Here we give the bulk modulus and mean nearest-neighbour distance for 11 crystals that contain bromine. These are calculated values, obtained with PET-OMAD-S+D3(BJ) in UPET.

| crystal | structure | bulk modulus (GPa) | mean nearest-neighbour distance (Å) |
|---|---|---|---|
| Cu2BrCl | P-4m2 | 65 | 2.295 |
| CuBr | zinc blende | 61 | 2.390 |
| Mg6P3BrCl2 | R32 | 55 | 2.550 |
| Mg6P3Br2Cl | R32 | 52 | 2.563 |
| Zn2PBr | R3m | 44 | 2.331 |
| Mg4AsBr3Cl2 | P-62m | 35 | 2.540 |
| Mg4AsBr4Cl | P-6 | 34 | 2.559 |
| Mg4AsBr5 | P-62m | 32 | 2.590 |
| Cs2Pb2BrCl5 | I4/mmm | 26 | 3.018 |
| K4I2BrCl | P2_1/m | 17 | 3.204 |
| K4I2BrCl | Cm | 17 | 3.195 |

Although the mean nearest-neighbour distance of Mg6P3BrCl2 (2.550 Å) is close to that of Mg4AsBr4Cl (2.559 Å), their bulk modulus differs clearly, at 55 GPa and 34 GPa. In this set, a larger mean nearest-neighbour distance generally comes with a lower bulk modulus, although the relation is not strict.

The trend has exceptions. Mg6P3BrCl2 has a larger mean nearest-neighbour distance than Zn2PBr (2.550 Å against 2.331 Å), yet its bulk modulus, 55 GPa, is higher than that of Zn2PBr, 44 GPa. Mg6P3Br2Cl and Mg4AsBr3Cl2 also go against the tendency: Mg6P3Br2Cl has the larger mean nearest-neighbour distance (2.563 Å against 2.540 Å), yet its bulk modulus is higher than that of Mg4AsBr3Cl2 (52 GPa against 35 GPa).